**Mean nearest-neighbour distances of crystals that contain tin**

Listed are 9 crystals that contain tin and their mean nearest-neighbour distances. The calculations used LDA and were carried out in GPAW. The mean atomic mass is not a calculated result. It follows from the chemical formula.

\begin{tabular}{lrrr}
\hline
crystal & structure & mean nearest-neighbour distance (Å) & mean atomic mass (u) \\
\hline
Au2Sn & I4/mcm & 2.7787 & 170.88 \\
SnPbTeSe & R3m & 3.0132 & 133.12 \\
SnPb2Se3 & P-3m1 & 2.9813 & 128.34 \\
LiAgAuSn & F-43m & 2.8059 & 107.62 \\
SiGeSn2 & P-4m2 & 2.5885 & 84.53 \\
Ge11Sn & P3m1 & 2.4496 & 76.47 \\
SiGe2Sn & Cm & 2.4422 & 73.01 \\
Si3Ge2SnC2 & P3m1 & 2.0633 & 46.53 \\
Si5SnN8 & I-4 & 1.7491 & 26.51 \\
\hline
\end{tabular}

The mean nearest-neighbour distance ranges from 1.7491 Å for Si5SnN8 to 3.0132 Å for SnPbTeSe. In most pairs of crystals, the one with the larger mean nearest-neighbour distance also has the higher mean atomic mass. SnPb2Se3 and Au2Sn go against this. Although SnPb2Se3 has the larger mean nearest-neighbour distance of the two (2.9813 Å and 2.7787 Å), its mean atomic mass of 128.34 u is lower than the 170.88 u of Au2Sn. The mean nearest-neighbour distance of Au2Sn is 2.7787 Å, close to the 2.8059 Å of LiAgAuSn. The mean atomic mass, however, is 170.88 u for Au2Sn and 107.62 u for LiAgAuSn.